**Crystals that contain sodium compared by density, mean nearest-neighbour distance and formation energy**

Below are 10 crystals that contain sodium. For each, the table gives density, mean nearest-neighbour distance and formation energy, calculated with PET-OMat-S in UPET 0.3.1. Keep in mind one limit. These calculations cannot tell whether every crystal here can be made. Some of them exist only on paper.

```json
[
  {"crystal": "NaCdAu2Ge2 (Imm2)", "density (g/cm³)": 8.81, "mean nearest-neighbour distance (Å)": 2.75, "formation energy (eV/atom)": -0.174},
  {"crystal": "Na2LaBiSb (P4/nmm)", "density (g/cm³)": 5.51, "mean nearest-neighbour distance (Å)": 3.06, "formation energy (eV/atom)": -0.432},
  {"crystal": "NaBiS2 (R-3m)", "density (g/cm³)": 5.04, "mean nearest-neighbour distance (Å)": 2.88, "formation energy (eV/atom)": -0.749},
  {"crystal": "Na4Mn4As3P (P4mm)", "density (g/cm³)": 4.36, "mean nearest-neighbour distance (Å)": 2.58, "formation energy (eV/atom)": -0.361},
  {"crystal": "NaLiTaNbSe6 (Cm)", "density (g/cm³)": 3.61, "mean nearest-neighbour distance (Å)": 2.48, "formation energy (eV/atom)": -0.698},
  {"crystal": "NaCrMoS4 (P2/m)", "density (g/cm³)": 3.50, "mean nearest-neighbour distance (Å)": 2.47, "formation energy (eV/atom)": -0.734},
  {"crystal": "Na3Ag2Cl5 (C2/m)", "density (g/cm³)": 3.38, "mean nearest-neighbour distance (Å)": 2.82, "formation energy (eV/atom)": -1.398},
  {"crystal": "NaS (P-62m)", "density (g/cm³)": 1.99, "mean nearest-neighbour distance (Å)": 2.52, "formation energy (eV/atom)": -0.842},
  {"crystal": "Na2LiS3 (Amm2)", "density (g/cm³)": 1.96, "mean nearest-neighbour distance (Å)": 2.47, "formation energy (eV/atom)": -0.831},
  {"crystal": "Na3VP2Cl2 (Fmm2)", "density (g/cm³)": 1.83, "mean nearest-neighbour distance (Å)": 2.44, "formation energy (eV/atom)": -0.788}
]
```

Density and formation energy tend to move together. Where the density is higher, the formation energy is mostly higher. One exception is Na3Ag2Cl5 compared with Na3VP2Cl2. The density of Na3Ag2Cl5 is higher (3.38 g/cm³ against 1.83 g/cm³). Its formation energy, -1.398 eV/atom, is still lower than the -0.788 eV/atom of Na3VP2Cl2. The highest formation energy belongs to NaCdAu2Ge2 (-0.174 eV/atom). The lowest formation energy belongs to Na3Ag2Cl5 (-1.398 eV/atom).